# Calculated densities of states near the Fermi level for crystals of space group P3m1

I ran revPBE calculations in GPAW 26.7.0 for 8 crystals of space group P3m1, and the table gives their densities of states near the Fermi level. Before these calculations, I relaxed the crystal structures with PBE. The mean atomic mass column is derived from the formulas, not from the calculations.

| crystal | DOS within 0.2 eV of the Fermi level (states/eV per atom) | mean atomic mass (u) |
|---|---|---|
| In2Ni2Bi | 0.55 | 111.2 |
| InAuSe2 | 0.17 | 117.4 |
| Ga3InAsN3 | 0.11 | 55.1 |
| In2Cu2Bi | 0.39 | 113.1 |
| In2Au2Bi | 0.42 | 166.5 |
| In2Pd2Bi | 0.46 | 130.3 |
| TaSiC2 | 0.49 | 58.3 |
| GaAuSe2 | 0.26 | 106.2 |

- The highest density of states near the Fermi level in the table belongs to In2Ni2Bi (0.55 states/eV per atom), the lowest to Ga3InAsN3 (0.11 states/eV per atom).
- I see no clear connection between the mean atomic mass and the density of states near the Fermi level of these crystals.
- The mean density of states near the Fermi level is 0.46 states/eV per atom for the 4 crystals that contain bismuth and 0.26 states/eV per atom for all other crystals in the table.